### Computed band gaps for a set of crystals that contain tin

Using GPAW at the PBE0@PBE level, we have calculated the band gaps of 11 crystals that contain tin. The results are collected in the table below. The geometries used here were obtained from earlier relaxations with r2SCAN. The mean atomic mass is not a calculated quantity but follows directly from the chemical formula.

| crystal | structure | mean atomic mass (u) | band gap (eV) |
|---|---|---|---|
| GeSn2Te2Se | P3m1 | 107 | 1.12 |
| Cs2SnPbBrCl5 | I4mm | 85 | 2.49 |
| Cs2SnCl6 | Fm-3m | 66 | 4.79 |
| CdSnO2 | P2_1/m | 66 | 1.84 |
| SnC | zinc blende | 65 | 2.07 |
| WSnO5 | Pm | 55 | 2.82 |
| BaSrZrSnO6 | F-43m | 53 | 6.81 |
| SnSiO4 | C222_1 | 35 | 5.66 |
| SiGe2SnO8 | Pm | 35 | 4.48 |
| ZrSi2Ge4SnO16 | Cm | 34 | 4.75 |
| Si2GeSnO8 | C2 | 31 | 6.12 |

- In broad terms, the band gap tends to be smaller where the mean atomic mass is higher.
- One exception is BaSrZrSnO6 relative to ZrSi2Ge4SnO16. The mean atomic mass is 53 u for BaSrZrSnO6 and 34 u for ZrSi2Ge4SnO16, but the band gap of BaSrZrSnO6, 6.81 eV, is larger than the 4.75 eV of ZrSi2Ge4SnO16.
- Another deviation concerns Cs2SnCl6 and WSnO5. Although the mean atomic mass of Cs2SnCl6 is higher (66 u versus 55 u), its band gap is larger (4.79 eV versus 2.82 eV).
- A mean band gap of 5.25 eV is obtained for the 4 crystals that contain silicon, as opposed to 3.13 eV for the rest of the set.